Crystals of space group P2 and their calculated volume per atom, shear modulus and Poisson's ratio

We used MACE with MACE-MPA-0+D3(BJ) to calculate the volume per atom, shear modulus and Poisson's ratio of 12 crystals of space group P2, and the table summarizes what came out.

```
crystal     volume per atom (Å³)  shear modulus (GPa)  Poisson's ratio
ZrHfBr4Cl4                30.111                  7.4            0.254
ZrTiCl8                   27.089                  7.6            0.280
K3Na3Sb2O8                14.809                 20.3            0.347
ZrTiSn2S8                 21.524                 23.2            0.276
K5NaSb2O8                 16.066                 26.5            0.298
Al8As5P3                  21.705                 38.0            0.322
KNa5Sb2O8                 12.886                 38.7            0.270
Hf2TiSnO8                 13.379                 46.2            0.375
LuYTa2O8                  12.117                 62.9            0.299
Lu2TaNbO8                 11.786                 64.8            0.314
Y2TaSbO8                  12.627                 65.8            0.282
TaNbAl2O8                 10.217                 89.0            0.303
```

ZrHfBr4Cl4 stands out with the largest volume per atom, 30.111 Å³, whereas the smallest value, 10.217 Å³, is found for TaNbAl2O8. On the whole, crystals with a higher shear modulus tend to have a smaller volume per atom, although the trend is not without exceptions. A counterexample is Al8As5P3, whose shear modulus (38.0 GPa) is higher than that of K3Na3Sb2O8 (20.3 GPa) but whose volume per atom (21.705 Å³) is larger than the value for K3Na3Sb2O8 (14.809 Å³). Averaged over the 3 crystals that contain zirconium, the volume per atom is 26.241 Å³, whereas the remaining crystals average 13.955 Å³. Al8As5P3 and KNa5Sb2O8 have nearly the same shear modulus (38.0 GPa and 38.7 GPa), yet their volume per atom differs clearly, 21.705 Å³ against 12.886 Å³.